## Calculated volume per atom, longitudinal speed of sound and Debye temperature for crystals of three elements

We calculated volume per atom, longitudinal speed of sound and Debye temperature for 10 crystals of three elements with CHGNet 0.3.0, using the chgnet package, and put the results in the table below.

| crystal | volume per atom (Å³) | longitudinal speed of sound (km/s) | elastic Debye temperature (K) |
|---|---|---|---|
| BaCd2Sb2 (P-3m1) | 33.709 | 1.646 | 35 |
| LiInTe2 (I-42d) | 33.833 | 2.718 | 66 |
| BiAsO4 (Cmcm) | 16.233 | 3.405 | 236 |
| NiCu5O8 (R-3m) | 10.225 | 5.553 | 341 |
| SnPbO3 (cubic perovskite) | 14.054 | 4.881 | 346 |
| Ta3VO10 (P1) | 12.081 | 4.459 | 346 |
| MnNF (Pmn2_1) | 10.481 | 5.366 | 418 |
| TaV3O8 (C2/m) | 10.885 | 6.856 | 475 |
| ZnSiN2 (P3m1) | 10.793 | 6.807 | 488 |
| MoTe2O9 (Cmmm) | 15.250 | 6.958 | 548 |

- The range of Debye temperature runs from 35 K for BaCd2Sb2 up to 548 K for MoTe2O9.
- Roughly speaking, crystals with a higher longitudinal speed of sound tend to have a higher Debye temperature too.
- One exception is NiCu5O8 against SnPbO3: NiCu5O8 has the higher longitudinal speed of sound (5.553 km/s versus 4.881 km/s), but its Debye temperature is lower, 341 K versus 346 K.